The following table gives the calculated transverse speed of sound, elastic constant C44, volume per atom and minimum optical phonon frequency for each of 12 crystals of space group P3m1 that contain nickel. All values were obtained with SevenNet-l3i5 in SevenNet.

| crystal | transverse speed of sound (km/s) | C44 (GPa) | volume per atom (Å³) | min. optical phonon at Γ (cm⁻¹) |
|---|---|---|---|---|
| Al7Co4Ni3 | 2.755 | 46 | 12.95 | 31.1 |
| NiCu2AuSn4 | 1.482 | 27 | 19.74 | 44.0 |
| Al5Ni2Cu2Pt | 2.363 | 28 | 14.42 | 46.5 |
| FeNiPt | 2.040 | 35 | 12.65 | 47.3 |
| CoNiCuIr | 2.163 | 44 | 12.26 | 60.8 |
| Ni2AgSn2 | 1.776 | 27 | 17.40 | 77.5 |
| CoNiPt | 2.193 | 63 | 13.04 | 78.9 |
| CoNiRuSi6 | 2.046 | 34 | 13.64 | 79.9 |
| ZnCdNiSn | 1.430 | 13 | 19.65 | 82.5 |
| CoNiSbAs | 1.992 | 35 | 15.89 | 91.1 |
| Al3NiPt | 2.572 | 43 | 15.03 | 133.2 |
| MnFeNi | 3.552 | 112 | 10.47 | 138.8 |

The elastic constant C44 is highest for MnFeNi, which reaches 112 GPa, and lowest for ZnCdNiSn, which has 13 GPa. A larger volume per atom is generally accompanied by a lower elastic constant C44 in this table. Consider, as a counterexample, CoNiPt and FeNiPt. The volume per atom is 13.04 Å³ for CoNiPt and 12.65 Å³ for FeNiPt, whereas the elastic constant C44 is 63 GPa and 35 GPa, so the elastic constant C44 of CoNiPt is higher despite its larger volume per atom. For the 3 crystals that contain tin, the mean elastic constant C44 amounts to 22 GPa, compared with 49 GPa for the remainder of the table.